The following table gives electron affinity, minimum direct gap and surface energy for each of 12 films that contain antimony, as calculated at the PBE level in GPAW 26.7.0.

| crystal | crystal structure | film | electron affinity (eV) | minimum direct gap (eV) | surface energy (J/m²) |
|---|---|---|---|---|---|
| B2SbP(11-20) | P3m1 | 3.5 Å | 4.4 | 0.840 | 0.69 |
| Li3Sb(110) | Fm-3m | 4.6 Å | 2.9 | 0.601 | 0.50 |
| AlGaSbAs(010) | Cm | 4.2 Å | 3.5 | 1.703 | 0.44 |
| AlGaSbP(11-20) | R3m | 4.2 Å | 3.5 | 1.858 | 0.43 |
| GaAlSb2(010) | Cm | 4.4 Å | 3.8 | 1.391 | 0.41 |
| InAlSb2(11-20) | P3m1 | 6.8 Å | 4.4 | 0.959 | 0.39 |
| Na3Li3Sb2(11-20) | P3m1 | 12.7 Å | 2.8 | 0.756 | 0.33 |
| Sb4Te3Se3(010) | C2/m | 6.2 Å | 4.6 | 0.222 | 0.33 |
| NaZnSb(100) | P4/nmm | 4.5 Å | 3.0 | 0.483 | 0.33 |
| Ga2BiSb(110) | I-42d | 4.5 Å | 3.8 | 1.165 | 0.31 |
| BiSb3Te4Se2(010) | Cm | 4.2 Å | 3.5 | 1.675 | 0.13 |
| KSbS2(001) | C2/c | 5.9 Å | 3.4 | 1.527 | 0.12 |

Comparing the electron affinity with the surface energy across the table reveals no consistent pattern. The electron affinity ranges from 2.8 eV for Na3Li3Sb2(11-20) to 4.6 eV for Sb4Te3Se3(010).